**Properties of point defects in crystals that contain tungsten: distance to the site's neighbours and change in volume per atom**

The table lists the distance to the site's neighbours and change in volume per atom of 9 point defects in crystals that contain tungsten, as calculated with PET-OMat-S+D3(BJ) in UPET.

| crystal | crystal structure | defect | mean distance to neighbours (Å) | change in volume (%) |
|---|---|---|---|---|
| WMoTe2S2 | P3m1 | 25% Sb | 2.779 | 4.1 |
| WMoSeS3 | P3m1 | 8.33% Bi | 2.835 | 3.2 |
| W2TeS3 | P-3m1 | 8.33% In | 2.583 | 2.1 |
| W2Mo2Se5S3 | P3m1 | In-doped, cell of 36 atoms | 2.680 | 1.9 |
| WMoS4 | P-6m2 | Sb-doped, −1% biaxial strain in the (0001) plane, cell of 24 atoms | 2.522 | 0.6 |
| WMoSe4 | P-6m2 | 25% Cl | 2.568 | -1.1 |
| WSe2 | P6_3/mmc | 25% V, −0.5% biaxial strain in the (0001) plane | 2.471 | -1.3 |
| WMo3S8 | Imm2 | Cr-doped, cell of 24 atoms | 2.314 | -1.3 |
| W3MoSe4S4 | P-6m2 | 25% P | 2.428 | -1.9 |

The distance to the site's neighbours ranges from 2.314 Å for Cr-doped WMo3S8 to 2.835 Å for WMoSeS3 with 8.33% Bi. Where the distance to the site's neighbours is larger, the change in volume per atom is usually larger too. One exception is given by WMoSeS3 with 8.33% Bi and WMoTe2S2 with 25% Sb, with values of distance to the site's neighbours of 2.835 Å and 2.779 Å and values of change in volume per atom of 3.2 % and 4.1 %. Here the crystal with the larger distance to the site's neighbours, WMoSeS3 with 8.33% Bi, has the smaller change in volume per atom. Values of change in volume per atom of 2.1 % for W2TeS3 with 8.33% In and -1.1 % for WMoSe4 with 25% Cl are found, despite nearly equal values of distance to the site's neighbours of 2.583 Å and 2.568 Å.